## Point defects in crystals that contain indium: outward shift of the neighbours, maximum shift of a host atom and defect formation energy

The table below lists the outward shift of the neighbours, maximum shift of a host atom and defect formation energy of 18 point defects in crystals that contain indium. All values were calculated with r2SCAN in the unnamed plane-wave code.

| crystal | crystal structure | defect | mean outward shift of neighbours (Å) | max. shift of a host atom (Å) | defect formation energy (eV) |
|---|---|---|---|---|---|
| AlInSbN | P3m1 | N vacancy, cell of 35 atoms | −0.85 | 0.854 | 0.6 |
| Al2In3As5 | R3m | Al vacancy (site 2 of 2), cell of 39 atoms | −0.55 | 2.185 | 3.9 |
| Ga4In2Sb5As | Pm | Ga vacancy (site 3 of 4), cell of 23 atoms | −0.51 | 2.137 | 2.0 |
| GaIn2Sb3 | P3m1 | In vacancy (site 1 of 2), cell of 23 atoms | −0.34 | 0.396 | 2.7 |
| InCu7O4 | C2/m | O vacancy (3-fold site), cell of 23 atoms | −0.24 | 0.545 | 2.5 |
| In6As5P | Cm | As vacancy (site 5 of 5), cell of 35 atoms | −0.23 | 0.725 | 2.9 |
| In5As4N | R3m | As vacancy (site 4 of 4), cell of 29 atoms | −0.20 | 0.406 | 2.4 |
| AlGa2In5Sb8 | Amm2 | Ga-on-Sb antisite (next to 2 Ga and 2 In), cell of 32 atoms | −0.18 | 0.216 | 1.4 |
| Ca2In8Ag | P4/mmm | Ag vacancy, cell of 43 atoms | −0.16 | 0.163 | 0.3 |
| ScInCu | P6_3/mmc | Cu vacancy, cell of 35 atoms | −0.10 | 0.197 | 1.0 |
| InAu7O4 | C2/m | Au vacancy (site 4 of 4), cell of 35 atoms | −0.07 | 0.115 | −0.2 |
| In2O3 | Pbcn | O vacancy (site 1 of 2), cell of 39 atoms | −0.03 | 0.180 | 4.2 |
| YSc2In2N5 | C2/m | In-on-Sc antisite, cell of 30 atoms | 0.05 | 0.065 | 4.5 |
| In4SeS5 | C2 | Se-on-S antisite (site 1 of 3), cell of 40 atoms | 0.07 | 0.109 | 0.3 |
| Sc6In2O | Fm-3m | Sc vacancy, cell of 35 atoms | 0.11 | 0.117 | 1.1 |
| Sc2GaInO6 | R3 | In-on-Ga antisite, cell of 40 atoms | 0.12 | 0.151 | 0.8 |
| ScInN2 | Cm | Sc vacancy (site 2 of 3), cell of 35 atoms | 0.24 | 0.300 | 10.4 |
| AlGa3In4N8 | Cm | Ga vacancy (site 3 of 3), cell of 31 atoms | 0.30 | 0.438 | 7.4 |

The outward shift of the neighbours is largest for the Ga vacancy in AlGa3In4N8 (0.30 Å) and smallest for the N vacancy in AlInSbN (−0.85 Å). Crystals with a larger outward shift of the neighbours mostly have a smaller maximum shift of a host atom, though this is a tendency and not a strict rule. The Ga vacancy in AlGa3In4N8 and the Ag vacancy in Ca2In8Ag go against this trend. The Ga vacancy in AlGa3In4N8 has the larger outward shift of the neighbours of the two (0.30 Å against −0.16 Å), yet its maximum shift of a host atom (0.438 Å) is larger than that of the Ag vacancy in Ca2In8Ag (0.163 Å). The same kind of deviation appears when the Sc vacancy in ScInN2 is compared with the Au vacancy in InAu7O4. The outward shift of the neighbours is larger for the Sc vacancy in ScInN2 than for the Au vacancy in InAu7O4, at 0.24 Å and −0.07 Å respectively, whereas the maximum shift of a host atom is larger for the Sc vacancy in ScInN2 than for the Au vacancy in InAu7O4, at 0.300 Å against 0.115 Å. If we separate out the 4 crystals that contain antimony, their mean outward shift of the neighbours comes to −0.47 Å, against −0.05 Å for the rest.

The defect energies given here are for neutral defects, with atoms exchanged with the pure elements.